**Films with (0001) faces and their density of states near the Fermi level, work function, mean nearest-neighbour distance and surface energy**

This table covers 12 films with (0001) faces. Their density of states near the Fermi level, work function, mean nearest-neighbour distance and surface energy were calculated with LDA using VASP.

```
crystal,crystal structure,film,DOS within 0.2 eV of the Fermi level (states/eV per atom),work function (eV),mean nearest-neighbour distance (Å),surface energy (J/m²)
LiHg3(0001),P6_3/mmc,9.4 Å,0.3,4.4,2.940,0.6
In3Ni2(0001),P-3m1,15.7 Å,0.3,4.5,2.598,1.3
Pb(0001),hcp,11.7 Å,0.5,4.0,3.367,0.4
Ge(0001),hcp,12.5 Å,0.5,4.4,2.890,0.7
Mg3Sn(0001),P6_3/mmc,5.1 Å,0.5,4.0,3.082,0.6
AlCoW(0001),P3_112,10.7 Å,0.6,4.8,2.484,2.1
Hf(0001),P6/mmm,13.1 Å,0.7,3.5,2.835,1.9
Ti3AgS3(0001),P6_3/mmc,8.9 Å,0.8,4.1,2.341,0.9
Mn3Ga(0001),P6_3/mmc,6.1 Å,1.4,5.1,2.356,2.2
La3Sc(0001),P6_3/mmc,5.7 Å,1.7,3.6,3.246,0.9
Ti(0001),hcp,6.9 Å,2.0,4.7,2.731,2.3
Ni(0001),hcp,8.0 Å,2.0,5.5,2.409,2.4
```

Of the crystals listed, Ni(0001) has the highest surface energy, 2.4 J/m², and Pb(0001) the lowest, 0.4 J/m². A higher surface energy goes, on the whole, with a higher density of states near the Fermi level.

Against the trend, AlCoW(0001) combines a higher surface energy than La3Sc(0001) (2.1 J/m² versus 0.9 J/m²) with a lower density of states near the Fermi level (0.6 states/eV per atom versus 1.7 states/eV per atom). Also at odds with the tendency is In3Ni2(0001) relative to Pb(0001). Its surface energy (1.3 J/m²) is higher than that of Pb(0001) (0.4 J/m²), and still its density of states near the Fermi level (0.3 states/eV per atom) is lower than the value for Pb(0001) (0.5 states/eV per atom).